Calculations with PBE, performed in VASP, provide the minimum direct gap, electron affinity and surface energy of the 9 films that contain oxygen tabulated below.

\begin{tabular}{lrrrrr}
\hline
crystal & crystal structure & film & minimum direct gap (eV) & electron affinity (eV) & surface energy (J/m²) \\
\hline
Y2O3(010) & Pbcn & 11.6 Å & 2.89 & 2.519 & 1.4 \\
RbLuSO(11-20) & R3m & 3.7 Å & 2.84 & 2.003 & 0.2 \\
ZrO2(100) & P4\_2/mnm & 4.9 Å & 4.32 & 3.334 & 1.0 \\
Al2O3(11-20) & R3m & 9.1 Å & 3.37 & 3.441 & 1.4 \\
LaGaO3(11-20) & R-3c & 5.6 Å & 2.90 & 2.937 & 0.8 \\
Mg2SO(110) & P4/mmm & 14.6 Å & 3.08 & 2.673 & -0.1 \\
MgGeO3(001) & C2/m & 11.5 Å & 1.37 & 4.921 & 1.2 \\
SrSb2O6(11-20) & P-31m & 8.0 Å & 1.84 & 5.220 & 1.1 \\
AlCuO2(11-20) & P6\_3/mmc & 7.2 Å & 1.48 & 3.263 & 1.3 \\
\hline
\end{tabular}

Comparing the columns for minimum direct gap and electron affinity reveals no consistent trend. Among the entries, ZrO2(100) has the largest minimum direct gap, at 4.32 eV, and MgGeO3(001) has the smallest minimum direct gap, at 1.37 eV.